## A table of computed density, formation energy and volume per atom for crystals that contain zirconium

Computed values of the density, formation energy and volume per atom are given for 7 crystals that contain zirconium. We used PET-OMAD-S within UPET 0.3.1. The mean atomic mass column requires no calculation. The formula alone determines it. The results say nothing about whether all of these crystals can be made. Several may exist only on paper.

| crystal | structure | density (g/cm³) | mean atomic mass (u) | formation energy (eV/atom) | volume per atom (Å³) |
|---|---|---|---|---|---|
| ZrS2 | P4_2/nmc | 4.29 | 51.8 | -1.41 | 20.1 |
| Zr2NbVSi4 | Pmmm | 5.75 | 54.8 | -0.45 | 15.8 |
| Zr3N4 | Fd-3m | 5.87 | 47.1 | -1.67 | 13.3 |
| Sr2ZrHfN4 | C2/m | 7.39 | 62.6 | -1.52 | 14.1 |
| ZrNbN2 | P4/mmm | 7.91 | 53.0 | -1.56 | 11.1 |
| ZrTaC2 | P-4m2 | 8.28 | 74.0 | -0.20 | 14.9 |
| ZrHfTi2Nb2N6 | C2 | 8.36 | 52.9 | -1.69 | 10.5 |

We observe a positive trend between the formation energy and the volume per atom. Exceptions may occur. Compare ZrTaC2 with ZrS2. The formation energy is higher for ZrTaC2 (-0.20 eV/atom against -1.41 eV/atom). The volume per atom is smaller for ZrTaC2 (14.9 Å³ against 20.1 Å³). ZrS2 has the largest volume per atom in the table, at 20.1 Å³. ZrHfTi2Nb2N6 has the smallest, at 10.5 Å³.